Point defects in crystals that contain selenium, with calculated maximum shift of a host atom and defect formation energy

Calculated data: maximum shift of a host atom and defect formation energy of 9 point defects in crystals that contain selenium. Method: SevenNet-l3i5. Program: SevenNet.

```
crystal,crystal structure,defect,max. shift of a host atom (Å),defect formation energy (eV)
TaCu3Se4,P-43m,"Cu vacancy, cell of 31 atoms",0.0,0.5
Sc2MnSe4,spinel,"Mn vacancy, cell of 27 atoms",0.1,1.5
Ca6SeSO4,P-3m1,"O vacancy (site 2 of 2), cell of 35 atoms",0.2,7.0
Sc2Sb2Te3Se3,–,"Te-on-Sb antisite (6-fold site), sheet, cell of 20 atoms",0.3,0.4
ZnGaAgSe3,Cm,"Se-on-Ag antisite, cell of 36 atoms",0.3,1.1
LiGaSeS,P3m1,"S vacancy, cell of 35 atoms",0.4,1.4
KFeSe2,C2/c,"Se vacancy, cell of 31 atoms",0.4,1.7
In2CdSe4,P-42m,"Cd vacancy, cell of 27 atoms",0.9,2.5
MgZnCd4Se6,Cm,"Mg interstitial, cell of 37 atoms",3.2,0.0
```

Maximum shift of a host atom ranges from 0.0 Å for the Cu vacancy in TaCu3Se4 to 3.2 Å for the Mg interstitial in MgZnCd4Se6. There is no clear link between defect formation energy and maximum shift of a host atom here.